Crystals of four elements: formation energy, density and mean nearest-neighbour distance

For 9 crystals of four elements, the formation energy, density and mean nearest-neighbour distance were calculated with LDA using SIESTA, and the results are given below. The mean atomic mass is taken from the formula, so it is not an output of the calculations.

<table>
<tr><th>crystal</th><th>formation energy (eV/atom)</th><th>density (g/cm³)</th><th>mean atomic mass (u)</th><th>mean nearest-neighbour distance (Å)</th></tr>
<tr><td>SnPb4Te4Se (R3m)</td><td>-0.411</td><td>8.1</td><td>153.7</td><td>3.135</td></tr>
<tr><td>Mg2SnPCl3 (P4/mmm)</td><td>-1.238</td><td>3.2</td><td>43.5</td><td>2.685</td></tr>
<tr><td>Al3Ga2InSb6 (Pm)</td><td>-0.134</td><td>5.0</td><td>88.8</td><td>2.649</td></tr>
<tr><td>Al2In3Sb3As2 (Imm2)</td><td>-0.170</td><td>5.2</td><td>91.4</td><td>2.635</td></tr>
<tr><td>AlIn4Sb2As3 (R3m)</td><td>-0.166</td><td>5.5</td><td>95.5</td><td>2.629</td></tr>
<tr><td>Al5In2Sb2As5 (R3m)</td><td>-0.297</td><td>4.6</td><td>70.2</td><td>2.519</td></tr>
<tr><td>AgMoP2Se6 (C2)</td><td>-0.064</td><td>5.4</td><td>74.0</td><td>2.327</td></tr>
<tr><td>Zr2Si3GeC4 (R3m)</td><td>-0.049</td><td>4.8</td><td>38.7</td><td>1.998</td></tr>
<tr><td>KTiSn2O6 (Amm2)</td><td>-2.072</td><td>3.7</td><td>42.0</td><td>1.994</td></tr>
</table>

The largest mean nearest-neighbour distance belongs to SnPb4Te4Se, at 3.135 Å, while KTiSn2O6 has the smallest, at 1.994 Å. Crystals with a larger mean nearest-neighbour distance mostly have a higher mean atomic mass as well. Compared with AlIn4Sb2As3, Mg2SnPCl3 has a larger mean nearest-neighbour distance (2.685 Å against 2.629 Å) but a lower mean atomic mass (43.5 u against 95.5 u), which runs against the trend.